## Calculated values of elastic constant C44 and minimum direct gap, crystals of three elements

For 13 crystals of three elements, the elastic constant C44 and minimum direct gap were calculated with PBEsol in GPAW. The results are given below.

```
crystal                    C44 (GPa)  minimum direct gap (eV)
ZnHgS2 (P-4m2)                  32.5                     0.51
Al2HgS4 (I-4)                   32.0                     2.19
InTlI2 (P4/mmm)                  8.4                     1.23
CdCS3 (R-3c)                    15.7                     1.39
In3AsP2 (P3m1)                  26.9                     0.18
LiMgBi (half-Heusler)           26.1                     0.56
LiInS2 (P3m1)                   10.1                     0.59
CsKSe (half-Heusler)             3.9                     2.33
TiSi2C3 (I-4m2)                 65.9                     0.76
SrSiO3 (cubic perovskite)      220.6                     3.61
KIrS2 (P-3m1)                   31.4                     1.36
KLaTe2 (R-3m)                   17.6                     2.02
ZnCdSe2 (R3m)                   18.0                     0.63
```

Across the table, SrSiO3 is at the top end of the elastic constant C44 range with 220.6 GPa, and CsKSe is at the bottom end with 3.9 GPa. The data give no clear connection between elastic constant C44 and minimum direct gap.